Computed density of states near the Fermi level, surface energy and work function of films with (0001) faces

The table lists the density of states near the Fermi level, surface energy and work function of 10 films with (0001) faces, which we calculate with PBE in Quantum ESPRESSO.

```json
[
  {"crystal": "Tl(0001)", "crystal structure": "hcp", "film": "11.1 Å", "DOS within 0.2 eV of the Fermi level (states/eV per atom)": 0.5, "surface energy (J/m²)": 0.27, "work function (eV)": 3.424},
  {"crystal": "Li(0001)", "crystal structure": "hcp", "film": "12.7 Å", "DOS within 0.2 eV of the Fermi level (states/eV per atom)": 0.5, "surface energy (J/m²)": 0.51, "work function (eV)": 3.349},
  {"crystal": "La(0001)", "crystal structure": "P6_3/mmc", "film": "6.1 Å", "DOS within 0.2 eV of the Fermi level (states/eV per atom)": 1.6, "surface energy (J/m²)": 0.67, "work function (eV)": 3.237},
  {"crystal": "La3Y(0001)", "crystal structure": "P6_3/mmc", "film": "6.0 Å", "DOS within 0.2 eV of the Fermi level (states/eV per atom)": 1.9, "surface energy (J/m²)": 0.70, "work function (eV)": 3.234},
  {"crystal": "Cu3Sn(0001)", "crystal structure": "P6_3/mmc", "film": "4.3 Å", "DOS within 0.2 eV of the Fermi level (states/eV per atom)": 0.5, "surface energy (J/m²)": 0.89, "work function (eV)": 4.371},
  {"crystal": "Sc3Cd(0001)", "crystal structure": "P6_3/mmc", "film": "13.0 Å", "DOS within 0.2 eV of the Fermi level (states/eV per atom)": 1.8, "surface energy (J/m²)": 1.17, "work function (eV)": 3.668},
  {"crystal": "Cu(0001)", "crystal structure": "hcp", "film": "8.4 Å", "DOS within 0.2 eV of the Fermi level (states/eV per atom)": 0.4, "surface energy (J/m²)": 1.31, "work function (eV)": 4.807},
  {"crystal": "AlCo2Si2(0001)", "crystal structure": "P-3m1", "film": "9.3 Å", "DOS within 0.2 eV of the Fermi level (states/eV per atom)": 0.3, "surface energy (J/m²)": 1.60, "work function (eV)": 4.838},
  {"crystal": "Zr(0001)", "crystal structure": "hcp", "film": "10.3 Å", "DOS within 0.2 eV of the Fermi level (states/eV per atom)": 1.6, "surface energy (J/m²)": 1.62, "work function (eV)": 4.168},
  {"crystal": "Al3Ni2(0001)", "crystal structure": "P-3m1", "film": "4.9 Å", "DOS within 0.2 eV of the Fermi level (states/eV per atom)": 0.3, "surface energy (J/m²)": 1.62, "work function (eV)": 4.323}
]
```

Sorting by work function, we find that the density of states near the Fermi level mostly falls as the work function rises. Zr(0001) departs from this tendency. Its work function is larger than that of Li(0001) (4.168 eV against 3.349 eV), but its density of states near the Fermi level is higher (1.6 states/eV per atom against 0.5 states/eV per atom).